Volume per atom, band gap and density of crystals that contain oxygen

This table holds calculated volume per atom, band gap and density for 10 crystals that contain oxygen. The calculations used SCAN and were run in VASP 6.6.1. Unlike the other columns, the mean atomic mass follows directly from the formula.

```json
[
  {"crystal": "SiO2 (R32)", "volume per atom (Å³)": 15.90, "band gap (eV)": 6.292, "density (g/cm³)": 2.1, "mean atomic mass (u)": 20.03},
  {"crystal": "Al2O3 (R3m)", "volume per atom (Å³)": 8.97, "band gap (eV)": 5.074, "density (g/cm³)": 3.8, "mean atomic mass (u)": 20.39},
  {"crystal": "LiNbO3 (P4mm)", "volume per atom (Å³)": 12.80, "band gap (eV)": 2.236, "density (g/cm³)": 3.8, "mean atomic mass (u)": 29.57},
  {"crystal": "KLaZr2O6 (Pmm2)", "volume per atom (Å³)": 14.16, "band gap (eV)": 3.780, "density (g/cm³)": 5.4, "mean atomic mass (u)": 45.64},
  {"crystal": "Ba2WMoO8 (I-4)", "volume per atom (Å³)": 16.65, "band gap (eV)": 4.570, "density (g/cm³)": 5.7, "mean atomic mass (u)": 56.87},
  {"crystal": "LaScO3 (R-3c)", "volume per atom (Å³)": 13.29, "band gap (eV)": 4.663, "density (g/cm³)": 5.8, "mean atomic mass (u)": 46.37},
  {"crystal": "LiInO2 (R-3m)", "volume per atom (Å³)": 10.84, "band gap (eV)": 2.937, "density (g/cm³)": 5.9, "mean atomic mass (u)": 38.44},
  {"crystal": "WO3 (P6/mmm)", "volume per atom (Å³)": 14.95, "band gap (eV)": 0.922, "density (g/cm³)": 6.4, "mean atomic mass (u)": 57.96},
  {"crystal": "CdO (zinc blende)", "volume per atom (Å³)": 16.39, "band gap (eV)": 0.000, "density (g/cm³)": 6.5, "mean atomic mass (u)": 64.20},
  {"crystal": "LaZnSbO (P4/nmm)", "volume per atom (Å³)": 21.13, "band gap (eV)": 0.000, "density (g/cm³)": 6.7, "mean atomic mass (u)": 85.51}
]
```

The band gap and the density tend to move in opposite directions in this table. LaScO3 and LiNbO3 go against this tendency. LaScO3 has the larger band gap of the two (4.663 eV against 2.236 eV). Yet its density is higher: 5.8 g/cm³ against 3.8 g/cm³.